The table lists distance to the site's neighbours and change in volume per atom for 9 point defects in crystals that contain indium. All values were calculated with HSE06 in VASP.

| crystal | crystal structure | defect | mean distance to neighbours (Å) | change in volume (%) |
|---|---|---|---|---|
| InSb | wurtzite | 12.5% Cd | 2.8062 | -0.4 |
| InCuTe2 | I-42d | 5% Bi | 2.7521 | -0.2 |
| InAgSe2 | I-42d | As-doped, cell of 40 atoms | 2.6118 | -0.1 |
| InCuSe2 | I-42d | Pd-doped, cell of 32 atoms | 2.4797 | -2.2 |
| InHgPSe | R3m | 25% Ga | 2.4472 | -2.9 |
| InAs | zinc blende | 6.25% Re | 2.4086 | -1.8 |
| InAgO2 | R-3m | Hg-doped, cell of 28 atoms | 2.3469 | 1.2 |
| TaInO4 | P2/c | Zn-doped, cell of 24 atoms | 2.1286 | -1.3 |
| In2Ge2O7 | C2/m | 25% Si | 1.6369 | -2.1 |

The largest change in volume per atom is that of Hg-doped InAgO2, at 1.2 %. The smallest change in volume per atom is that of InHgPSe with 25% Ga, at -2.9 %. No clear trend connects distance to the site's neighbours with change in volume per atom for these crystals.